## The longitudinal speed of sound and transverse speed of sound of crystals of space group I-4 that contain oxygen

The table below listed the longitudinal speed of sound and transverse speed of sound of 16 crystals of space group I-4 that contain oxygen, all calculated with MACE-MPA-0 in MACE.

| crystal | longitudinal speed of sound (km/s) | transverse speed of sound (km/s) |
|---|---|---|
| Cd4SiGeO8 | 4.40 | 1.69 |
| Hf2SiGeO8 | 6.67 | 3.49 |
| AgPbBO4 | 3.74 | 1.48 |
| RbLaAu4O8 | 3.85 | 1.93 |
| AgGeBO4 | 5.67 | 2.70 |
| ZrHfGe2O8 | 6.87 | 3.59 |
| Al4AsP3O16 | 4.89 | 3.16 |
| ZrHfSiGeO8 | 7.14 | 3.70 |
| ScTaSi2O8 | 7.61 | 4.01 |
| TaNbAl2O8 | 6.55 | 2.97 |
| AgSnBO4 | 4.55 | 1.94 |
| Zn4SiSnO8 | 5.60 | 2.61 |
| AgSiBO4 | 6.56 | 3.36 |
| ScNbGe2O8 | 7.29 | 3.63 |
| LuV2BiO8 | 5.54 | 2.77 |
| YTaSi2O8 | 7.24 | 3.81 |

The table showed a tendency for the longitudinal speed of sound to be higher in crystals whose transverse speed of sound was higher. Comparing Al4AsP3O16 with AgGeBO4 gave a counterexample. The transverse speed of sound of Al4AsP3O16, 3.16 km/s, was higher than that of AgGeBO4, 2.70 km/s, whereas its longitudinal speed of sound, 4.89 km/s, was lower than the 5.67 km/s found for AgGeBO4. At one end of the range stood ScTaSi2O8, with a transverse speed of sound of 4.01 km/s, the highest transverse speed of sound in the table. At the other end stood AgPbBO4, with 1.48 km/s.